The values in the table are computed ones: the band gap and net spin moment per atom of 11 crystals that contain potassium, from r2SCAN runs in VASP 6.6.1. Before these calculations, the structures had already been relaxed with PBE.

```
crystal           structure  band gap (eV)  net moment per atom (μB)
KVH3       cubic perovskite           2.49                       0.0
KTiH3      cubic perovskite           0.00                       0.0
KTiTeO                 Pmm2           0.00                       0.3
K2ReI3Cl3              Fmm2           1.47                       0.3
KScRu2O6               Amm2           0.00                       0.4
KLaRu2O6             P4/mmm           0.00                       0.4
K2FeAgF6              Fm-3m           1.18                       0.5
K2LiFeF6              P-3m1           2.59                       0.5
KCrSe2                 R-3m           1.15                       0.8
KFeSeS                   Cc           0.00                       0.8
KCrF3                  C2/m           0.93                       0.8
```

We looked for a trend between the band gap and the net spin moment per atom here and found none worth stating. Of the crystals in the table, 3 contain oxygen. Their mean band gap is 0.00 eV, while the others have a mean of 1.23 eV.

Bear in mind that these calculations say nothing about whether every crystal here can be made, and some are known only on paper.